Density of states near the Fermi level and work function of films with (100) faces

What follows are calculated density of states near the Fermi level and work function for 14 films with (100) faces. I did the calculations in VASP at the PBEsol level. Before these calculations I had relaxed the crystal structures with PBE.

```
crystal	crystal structure	film	DOS within 0.2 eV of the Fermi level (states/eV per atom)	work function (eV)
Ti4CS(100)	I-4m2	6.7 Å	0.84	3.554
HfCoNiSi2(100)	I-4m2	7.5 Å	0.78	4.517
HfGaNi2As(100)	I4mm	7.6 Å	0.69	4.044
Co2SiGe(100)	C2/m	11.6 Å	0.68	4.528
WMoSi4(100)	Cmmm	6.8 Å	0.67	4.349
NiIrGe2(100)	Pmn2_1	7.3 Å	0.60	4.743
Mn2Al5(100)	P4/mbm	8.8 Å	0.57	4.163
AuRhPb4(100)	I422	14.2 Å	0.55	3.772
Ti2Si3Ge(100)	C2	8.5 Å	0.49	4.279
Ti3Ta2NbC6(100)	C2/m	4.7 Å	0.49	4.111
LaRuSi3(100)	I4mm	8.5 Å	0.46	4.053
Al2NiPt(100)	Pmn2_1	6.2 Å	0.46	4.765
NiPdSiGe(100)	–	8 Å, Ge at the surface	0.44	4.669
Al6Co(100)	C2/m	12.9 Å	0.39	4.176
```

Density of states near the Fermi level and work function don't seem to be connected here in any obvious way.